## Crystals that contain antimony compared by maximum zone-centre phonon frequency without LO shift, elastic constant C44 and longitudinal speed of sound

Unnamed-code calculations at the r2SCAN level gave the maximum zone-centre phonon frequency without LO shift, elastic constant C44 and longitudinal speed of sound of the 11 crystals that contain antimony listed here.

```json
[
  {"crystal": "K2TaSbO6", "structure": "Fm-3m", "max. phonon at Γ, no LO shift (cm⁻¹)": 886.82, "C44 (GPa)": 111, "longitudinal speed of sound (km/s)": 7.64},
  {"crystal": "Mo2SbAs", "structure": "P-6m2", "max. phonon at Γ, no LO shift (cm⁻¹)": 273.38, "C44 (GPa)": 142, "longitudinal speed of sound (km/s)": 5.77},
  {"crystal": "Nb3Sb", "structure": "Pm-3n", "max. phonon at Γ, no LO shift (cm⁻¹)": 240.36, "C44 (GPa)": 74, "longitudinal speed of sound (km/s)": 5.72},
  {"crystal": "Al6Sb3As2P", "structure": "P3m1", "max. phonon at Γ, no LO shift (cm⁻¹)": 430.64, "C44 (GPa)": 33, "longitudinal speed of sound (km/s)": 5.51},
  {"crystal": "Al2SbAs", "structure": "P-4m2", "max. phonon at Γ, no LO shift (cm⁻¹)": 364.15, "C44 (GPa)": 48, "longitudinal speed of sound (km/s)": 5.36},
  {"crystal": "ScSb", "structure": "rock salt", "max. phonon at Γ, no LO shift (cm⁻¹)": 209.13, "C44 (GPa)": 29, "longitudinal speed of sound (km/s)": 4.80},
  {"crystal": "ScPtSb", "structure": "half-Heusler", "max. phonon at Γ, no LO shift (cm⁻¹)": 227.62, "C44 (GPa)": 68, "longitudinal speed of sound (km/s)": 4.67},
  {"crystal": "GaIn5SbP5", "structure": "P3m1", "max. phonon at Γ, no LO shift (cm⁻¹)": 343.81, "C44 (GPa)": 26, "longitudinal speed of sound (km/s)": 4.64},
  {"crystal": "In6Sb3As2P", "structure": "P3m1", "max. phonon at Γ, no LO shift (cm⁻¹)": 301.74, "C44 (GPa)": 22, "longitudinal speed of sound (km/s)": 3.91},
  {"crystal": "ThSb2", "structure": "P4/nmm", "max. phonon at Γ, no LO shift (cm⁻¹)": 138.01, "C44 (GPa)": 24, "longitudinal speed of sound (km/s)": 3.74},
  {"crystal": "LaPtSb", "structure": "P-6m2", "max. phonon at Γ, no LO shift (cm⁻¹)": 183.96, "C44 (GPa)": 35, "longitudinal speed of sound (km/s)": 3.73}
]
```

Crystals with a higher elastic constant C44 mostly have a higher longitudinal speed of sound. Compare ScPtSb and Al6Sb3As2P: the elastic constant C44 is 68 GPa against 33 GPa, the longitudinal speed of sound 4.67 km/s against 5.51 km/s, so ScPtSb combines a higher elastic constant C44 with a longitudinal speed of sound that is lower. The longitudinal speed of sound is highest for K2TaSbO6 (7.64 km/s) and lowest for LaPtSb (3.73 km/s).